## Density of states near the Fermi level, Fermi velocity and mean nearest-neighbour distance of crystals of space group Pmm2

The density of states near the Fermi level, Fermi velocity and mean nearest-neighbour distance of 10 crystals of space group Pmm2 were calculated with LDA in SIESTA 5.4.2, and the results are collected in the following table. The mean atomic mass is not a result of the calculations but follows directly from the chemical formula.

```json
[
  {"crystal": "AlBAsN", "DOS within 0.2 eV of the Fermi level (states/eV per atom)": 0.2, "mean Fermi velocity (×10⁵ m/s)": 8.42, "mean atomic mass (u)": 31.7, "mean nearest-neighbour distance (Å)": 1.810},
  {"crystal": "GaBAsN", "DOS within 0.2 eV of the Fermi level (states/eV per atom)": 0.4, "mean Fermi velocity (×10⁵ m/s)": 5.59, "mean atomic mass (u)": 42.4, "mean nearest-neighbour distance (Å)": 1.816},
  {"crystal": "CoNiSiGe", "DOS within 0.2 eV of the Fermi level (states/eV per atom)": 0.5, "mean Fermi velocity (×10⁵ m/s)": 3.29, "mean atomic mass (u)": 54.6, "mean nearest-neighbour distance (Å)": 2.332},
  {"crystal": "TaSiC2", "DOS within 0.2 eV of the Fermi level (states/eV per atom)": 0.4, "mean Fermi velocity (×10⁵ m/s)": 3.73, "mean atomic mass (u)": 58.3, "mean nearest-neighbour distance (Å)": 1.804},
  {"crystal": "Mn3Pd", "DOS within 0.2 eV of the Fermi level (states/eV per atom)": 1.3, "mean Fermi velocity (×10⁵ m/s)": 2.28, "mean atomic mass (u)": 67.8, "mean nearest-neighbour distance (Å)": 2.418},
  {"crystal": "Co3Pd", "DOS within 0.2 eV of the Fermi level (states/eV per atom)": 0.8, "mean Fermi velocity (×10⁵ m/s)": 3.14, "mean atomic mass (u)": 70.8, "mean nearest-neighbour distance (Å)": 2.448},
  {"crystal": "ZrWC2", "DOS within 0.2 eV of the Fermi level (states/eV per atom)": 0.7, "mean Fermi velocity (×10⁵ m/s)": 3.04, "mean atomic mass (u)": 74.8, "mean nearest-neighbour distance (Å)": 2.200},
  {"crystal": "IrRu3", "DOS within 0.2 eV of the Fermi level (states/eV per atom)": 0.8, "mean Fermi velocity (×10⁵ m/s)": 6.07, "mean atomic mass (u)": 123.9, "mean nearest-neighbour distance (Å)": 2.630},
  {"crystal": "CoPtW2", "DOS within 0.2 eV of the Fermi level (states/eV per atom)": 0.6, "mean Fermi velocity (×10⁵ m/s)": 4.54, "mean atomic mass (u)": 155.4, "mean nearest-neighbour distance (Å)": 2.654},
  {"crystal": "ZrHf3", "DOS within 0.2 eV of the Fermi level (states/eV per atom)": 0.8, "mean Fermi velocity (×10⁵ m/s)": 3.20, "mean atomic mass (u)": 156.7, "mean nearest-neighbour distance (Å)": 3.069}
]
```

No crystal in the table exceeds the density of states near the Fermi level of Mn3Pd (1.3 states/eV per atom), and none falls below that of AlBAsN (0.2 states/eV per atom). Mean nearest-neighbour distance and density of states near the Fermi level are positively correlated in this set: crystals whose mean nearest-neighbour distance is larger mostly have a higher density of states near the Fermi level. Compared with Mn3Pd, CoPtW2 combines a larger mean nearest-neighbour distance (2.654 Å versus 2.418 Å) with a lower density of states near the Fermi level (0.6 states/eV per atom versus 1.3 states/eV per atom), contrary to the tendency stated above. Mn3Pd and Co3Pd have nearly the same mean nearest-neighbour distance (2.418 Å and 2.448 Å) but clearly different densities of states near the Fermi level (1.3 states/eV per atom and 0.8 states/eV per atom).